## Values of volume per atom and density for a set of crystals that contain germanium

The table lists the volume per atom and density of 7 crystals that contain germanium, calculated with rev-vdW-DF2 in Quantum ESPRESSO. Unlike the other columns, the mean atomic mass needs no calculation. The formula gives it. Calculations of this kind do not tell us whether all of these crystals can be made. Some exist only on paper.

```
crystal,volume per atom (Å³),mean atomic mass (u),density (g/cm³)
GeSe (P3m1),25.895,75.80,4.861
HfSi4Ge4C (R3m),19.460,59.34,5.063
GeSnO2 (Pmc2_1),17.504,55.83,5.297
Ge2TeSe (P2_1/m),25.574,87.96,5.711
GeSnSe2 (Pmn2_1),25.353,87.32,5.719
GeSnSb2Te5 (R3m),31.926,119.21,6.200
GeSnPb2S4 (Pm),24.328,91.75,6.262
```

In this set, GeSnSb2Te5 has the largest volume per atom: 31.926 Å³. GeSnO2 lies at the other end, with 17.504 Å³. There is a trend here. As the mean atomic mass goes up, the volume per atom tends to go up too. Expect some exceptions. Here is a case that breaks the rule. GeSnPb2S4 has a mean atomic mass of 91.75 u, GeSe one of 75.80 u. So the mean atomic mass is higher for GeSnPb2S4. Its volume per atom is 24.328 Å³, though, and that is smaller than 25.895 Å³ for GeSe.